# Table of density of states near the Fermi level and density for crystals of three elements

For 21 crystals of three elements, the table gives the density of states near the Fermi level and density as calculated with r2SCAN in VASP. Only the formula is needed for the mean atomic mass, so it does not depend on the calculations.

| crystal | DOS within 0.2 eV of the Fermi level (states/eV per atom) | mean atomic mass (u) | density (g/cm³) |
|---|---|---|---|
| ErNiBi (half-Heusler) | 0.553 | 145.0 | 10.9 |
| CdCu2Pb (Heusler) | 0.291 | 111.7 | 10.2 |
| MnGaPt (half-Heusler) | 0.647 | 106.6 | 9.9 |
| ZrTaSi (P4/nmm) | 0.405 | 100.1 | 9.1 |
| KAg2Sb (Heusler) | 0.112 | 94.1 | 6.6 |
| In2SbN (P-4m2) | 0.406 | 91.4 | 6.3 |
| TiNbRu2 (Heusler) | 0.972 | 85.7 | 9.4 |
| MgHg2O3 (P-3m1) | 0.200 | 78.9 | 10.3 |
| LiCd2Ge (F-43m) | 0.356 | 76.1 | 6.5 |
| TaNbN2 (P4/mmm) | 0.457 | 75.5 | 11.7 |
| AlGaRu2 (Heusler) | 0.798 | 74.7 | 9.3 |
| TaNbC2 (Imm2) | 0.790 | 74.5 | 10.7 |
| TaNb3P4 (Imm2) | 0.185 | 72.9 | 7.6 |
| Ti2CuRu (P4mm) | 0.899 | 65.1 | 7.5 |
| Ag2HN (R3m) | 0.156 | 57.7 | 7.2 |
| Mg6AgSb (Amm2) | 0.303 | 46.9 | 3.6 |
| Mg2CuGe (F-43m) | 0.404 | 46.2 | 4.5 |
| Ti3MoSi4 (Pm) | 0.527 | 44.0 | 5.0 |
| TiNbSi4 (F222) | 0.242 | 42.2 | 4.9 |
| Ti2NbAl6 (C222) | 0.984 | 38.9 | 3.9 |
| ZrTi2N3 (P-3m1) | 0.362 | 38.2 | 6.1 |

Looking at the density column, the highest value belongs to TaNbN2 (11.7 g/cm³) and the lowest to Mg6AgSb (3.6 g/cm³). In most cases, a crystal with a higher density also has a higher mean atomic mass. The tendency does not hold for TaNbC2 and KAg2Sb: TaNbC2 has the higher density, 10.7 g/cm³ against 6.6 g/cm³, but a lower mean atomic mass, 74.5 u against 94.1 u. The volume per atom of KAg2Sb is 23.6 Å³, compared with 11.6 Å³ for TaNbC2. That is why KAg2Sb ends up less dense even with its heavier atoms, because density is mean atomic mass divided by volume per atom. Splitting the table, the 4 crystals that contain tantalum give a mean density of 9.8 g/cm³ and the remaining ones 7.2 g/cm³.